Volume per atom, formation energy and band gap of crystals that contain strontium

For 18 crystals that contain strontium, the table gives the volume per atom, formation energy and band gap as calculated with vdW-DF-cx in SIESTA 5.4.2.

```
crystal         structure  volume per atom (Å³)  formation energy (eV/atom)  band gap (eV)
Sr3SiSe              P3m1                33.496                     -0.9338            0.6
SrLi2         cubic Laves                31.880                     -0.0472            0.0
Sr2PH                P3m1                28.882                     -0.9144            1.7
SrCd2SbP             P3m1                26.823                     -0.5522            0.0
SrVAs2             P2_1/c                26.394                     -0.6125            0.0
SrCuSb           P6_3/mmc                25.300                     -0.7148            0.0
CsSrF3               R-3c                21.405                     -3.7144            6.6
SrCdSnH2             P3m1                18.606                     -0.4021            0.0
Sr2ZnCu2S2O2       I4/mmm                15.579                     -1.7181            1.0
Sr2TaBiO6             R-3                14.861                     -2.8803            2.4
BaSr2CdFe2O6           Cm                14.540                     -2.1350            0.0
BaSrHf2O6          P4/mmm                14.195                     -3.6489            3.6
BaSrHf2O6            Cmmm                14.167                     -3.6773            3.6
SrZrO3               Imma                13.914                     -3.5889            3.5
SrCaHf2O6          P4/mmm                13.801                     -3.5486            3.7
SrSnO3             P4/mbm                13.630                     -2.4962            1.3
Sr2TiNbO6          P4/mmm                12.498                     -3.4360            0.0
Sr2TaFeO6          P4/mmm                12.383                     -2.9870            0.0
```

The volume per atom ranges from 12.383 Å³ for Sr2TaFeO6 to 33.496 Å³ for Sr3SiSe. The volume per atom and the formation energy tend to rise together. Compare CsSrF3 with SrSnO3: the volume per atom is 21.405 Å³ and 13.630 Å³, so CsSrF3 has the larger volume per atom. The formation energy of CsSrF3 (-3.7144 eV/atom) is nevertheless lower than that of SrSnO3 (-2.4962 eV/atom). Another counterexample: the volume per atom is larger for Sr3SiSe (33.496 Å³) than for SrCdSnH2 (18.606 Å³), whereas the formation energy is lower for Sr3SiSe (-0.9338 eV/atom) than for SrCdSnH2 (-0.4021 eV/atom). Averaged over the 10 crystals that contain oxygen, the volume per atom is 13.957 Å³. Averaged over the others, it is 26.598 Å³.